Table of density, volume per atom and maximum zone-centre phonon frequency without LO shift for crystals that contain tellurium

We calculated the density, volume per atom and maximum zone-centre phonon frequency without LO shift of 8 crystals that contain tellurium with PET-OMAD-S, using UPET. The table collects the results. Unlike the other columns, the mean atomic mass is taken from the formula alone.

| crystal | density (g/cm³) | volume per atom (Å³) | max. phonon at Γ, no LO shift (cm⁻¹) | mean atomic mass (u) |
|---|---|---|---|---|
| GeSn2Te2Se (P-3m1) | 6.46 | 27.6 | 149.8 | 107 |
| ScGeSbTe4 (I-4m2) | 6.06 | 29.4 | 188.4 | 107 |
| Li3AsTe4 (I-42m) | 4.26 | 29.5 | 388.8 | 76 |
| Na2Zn3Te4 (P-43m) | 4.69 | 29.6 | 272.6 | 84 |
| KLiCdTe2 (I-4m2) | 4.57 | 30.1 | 283.7 | 83 |
| Pb3Te2Se (P-3m1) | 8.34 | 31.7 | 115.7 | 159 |
| Cd2HgTe2Se (I-4m2) | 6.52 | 32.2 | 163.9 | 127 |
| Li6WSiTe8 (P-42m) | 3.78 | 35.0 | 373.0 | 80 |

The density ranges from 3.78 g/cm³ for Li6WSiTe8 up to 8.34 g/cm³ for Pb3Te2Se. Crystals with a higher mean atomic mass mostly have a higher density too.

Li6WSiTe8 and Li3AsTe4 go against this. Li6WSiTe8 has the higher mean atomic mass, 80 u to 76 u, while its density of 3.78 g/cm³ is lower than the 4.26 g/cm³ of Li3AsTe4. Compared with Li3AsTe4, Li6WSiTe8 has heavier atoms and still the lower density. That follows from the room its atoms take up, 35.0 Å³ against 29.5 Å³, since density is mean atomic mass divided by volume per atom. Mean density: 7.11 g/cm³ for the 3 crystals that contain selenium, 4.67 g/cm³ for all others.